**Table of density and lattice parameter a for crystals of space group P2_13 that contain selenium**

Listed below are 8 crystals of space group P2_13 that contain selenium with their density and lattice parameter a. The values were calculated in the unnamed code at the r2SCAN level. The mean atomic mass in the table was not a result of the calculations but followed from the formula.

| crystal | density (g/cm³) | a (Å) | mean atomic mass (u) |
|---|---|---|---|
| MoSeO | 7.2 | 5.6146 | 63.64 |
| GeSeO | 6.3 | 5.6205 | 55.87 |
| ZrSeO | 6.2 | 5.8455 | 62.06 |
| SnSeO | 6.9 | 5.9092 | 71.23 |
| PdAsSe | 7.5 | 6.1429 | 86.77 |
| PbSeO | 8.6 | 6.1656 | 100.72 |
| RuTeSe | 8.5 | 6.2147 | 102.55 |
| PdTeSe | 7.7 | 6.4703 | 104.33 |

The lattice parameter a tended to follow the mean atomic mass. Crystals whose mean atomic mass was higher generally showed a larger lattice parameter a. The tendency did not hold for MoSeO and GeSeO. MoSeO had a mean atomic mass of 63.64 u and a lattice parameter a of 5.6146 Å, while GeSeO had 55.87 u and 5.6205 Å, so the higher mean atomic mass came with the smaller lattice parameter a.

The series GeSeO 5.6205 Å, SnSeO 5.9092 Å, PbSeO 6.1656 Å differed in one element only, taken from successive rows of one group. Each step down gave a higher lattice parameter a. The calculated lattice parameter a was largest for PdTeSe (6.4703 Å) and smallest for MoSeO (5.6146 Å). Of the crystals in the table, 5 contain oxygen. Their lattice parameter a averaged 5.8311 Å, whereas the others averaged 6.2760 Å.